## Calculated band gaps of crystals of space group I4_1/a

Here we give the band gaps of 16 crystals of space group I4_1/a. The values come from PBE0@PBE calculations in GPAW. The atomic positions and cells had been relaxed with PBEsol before these runs. The calculations do not give the mean atomic mass. We obtain it from the formula.

```
crystal,band gap (eV),mean atomic mass (u)
LiIO4,4.40,33
HfSnO4,5.55,60
CaMoS4,2.06,44
TaBiO4,5.27,76
ZrSiO4,7.17,31
CaMoO4,5.94,33
MoPbO4,4.50,61
LaNbO4,6.90,49
HfGeO4,6.99,53
NaIO4,4.69,36
ZrHfO4,6.99,56
NbO2,1.66,42
WPbO4,5.14,76
NaReO4,5.98,46
K2Si2O5,6.97,24
Li4HN,3.75,7
```

For these crystals, the mean atomic mass and the band gap do not seem to be related.